# Computed Young's modulus, band gap and minimum optical phonon frequency of selected crystals of space group Amm2 that contain oxygen

This table holds calculated Young's modulus, band gap and minimum optical phonon frequency for 8 crystals of space group Amm2 that contain oxygen. The calculations used PBEsol as implemented in the unnamed code.

```
crystal,Young's modulus (GPa),band gap (eV),min. optical phonon at Γ (cm⁻¹)
RuWO5,246,0.000,64
Ba2TiSnO6,217,2.276,94
Ba2ZrGeO6,198,2.126,93
Sr2HfTiO6,190,2.759,69
MgHfTiO5,178,3.086,83
WMoO6,161,1.328,75
CaMg5GeSnO2,118,0.000,69
NbInPb2O6,86,2.814,47
```

Sorting by the Young's modulus gives no recognizable order in the band gap. Of the listed crystals, 3 contain titanium. Their mean band gap is 2.707 eV, against 1.254 eV for the remainder.